## Crystals of space group P-4m2 that contain carbon: volume per atom and band gap

For 7 crystals of space group P-4m2 that contain carbon the calculated volume per atom and band gap are given below. The calculations used rev-vdW-DF2 and were run in CP2K.

```
crystal      volume per atom (Å³)  band gap (eV)
Ba3Zr3In2C2                 26.39           0.00
Sr3Zr3In2C2                 23.88           0.00
Si2GeC                      15.40           0.00
SnC3                        10.51           0.42
Li2AlGaC2                   10.10           1.21
GeC3                         8.75           1.48
SiC3                         8.06           1.52
```

The series SiC3 1.52 eV, GeC3 1.48 eV, SnC3 0.42 eV shows the band gap decreasing with each step down the group. In most pairs of crystals, the one with the larger volume per atom has the smaller band gap.